### Tin vacancies: calculated outward shift of the neighbours, density of states near the Fermi level and maximum shift of a host atom

Calculated values only: outward shift of the neighbours, density of states near the Fermi level and maximum shift of a host atom of 16 tin vacancies, obtained with VASP at the PBE+D3(BJ) level.

| crystal | crystal structure | defect | mean outward shift of neighbours (Å) | DOS within 0.4 eV of the Fermi level (states/eV per atom) | max. shift of a host atom (Å) |
|---|---|---|---|---|---|
| TiSn3S8 | Pm | Sn vacancy (site 3 of 3), cell of 23 atoms | −0.03 | 0.077 | 1.9 |
| SnO | P4/nmm | Sn vacancy, cell of 31 atoms | 0.19 | 0.121 | 0.2 |
| Sn2TeS3 | P3m1 | Sn vacancy (next to 3 S and 3 Te), cell of 23 atoms | 0.02 | 0.175 | 1.0 |
| Sn2TeSeS2 | P3m1 | Sn vacancy (next to 3 S and 3 Te), cell of 23 atoms | −0.19 | 0.249 | 0.9 |
| GeSn3Se8 | C2/m | Sn vacancy (site 1 of 2), cell of 23 atoms | −0.34 | 0.260 | 0.9 |
| TiNbSnS6 | P3m1 | Sn vacancy, cell of 35 atoms | −0.08 | 0.326 | 1.1 |
| TaSnSe2S2 | P3m1 | Sn vacancy, cell of 23 atoms | −0.11 | 0.329 | 1.1 |
| NbSnS4 | P-3m1 | Sn vacancy, cell of 23 atoms | −0.07 | 0.341 | 1.0 |
| Pt2SnSe6 | P-3m1 | Sn vacancy, cell of 35 atoms | −0.09 | 0.351 | 0.3 |
| ReMoSn2S8 | P3m1 | Sn vacancy (site 1 of 2), cell of 35 atoms | −0.17 | 0.443 | 0.3 |
| Mo2Sn2SeS7 | Pm | Sn vacancy (next to 6 S), cell of 23 atoms | −0.07 | 0.456 | 0.2 |
| PtSnSe3S | P3m1 | Sn vacancy, cell of 23 atoms | −0.01 | 0.472 | 0.1 |
| TiSn2Se6 | R-3 | Sn vacancy, cell of 35 atoms | −0.02 | 0.560 | 0.3 |
| ReSnS4 | P-6m2 | Sn vacancy, cell of 23 atoms | −0.06 | 0.560 | 0.1 |
| TaSnSe4 | P-3m1 | Sn vacancy, cell of 23 atoms | −0.12 | 0.628 | 0.1 |
| TaSnS4 | P-3m1 | Sn vacancy, cell of 23 atoms | −0.02 | 0.640 | 0.0 |

At 0.640 states/eV per atom, the density of states near the Fermi level of the Sn vacancy in TaSnS4 is the highest in the set, while the Sn vacancy in TiSn3S8 sits at the bottom with 0.077 states/eV per atom. In general, the density of states near the Fermi level falls as the maximum shift of a host atom rises, with a few departures. Compare the Sn vacancy in NbSnS4 with the Sn vacancy in SnO. The maximum shift of a host atom of the Sn vacancy in NbSnS4 is 1.0 Å, that of the Sn vacancy in SnO 0.2 Å, and yet the density of states near the Fermi level of the Sn vacancy in NbSnS4 (0.341 states/eV per atom) is higher than that of the Sn vacancy in SnO (0.121 states/eV per atom). Likewise for the Sn vacancy in TaSnSe2S2 against the Sn vacancy in Sn2TeSeS2: the maximum shift of a host atom of the Sn vacancy in TaSnSe2S2 is larger, 1.1 Å against 0.9 Å, yet its density of states near the Fermi level is higher, 0.329 states/eV per atom against 0.249 states/eV per atom.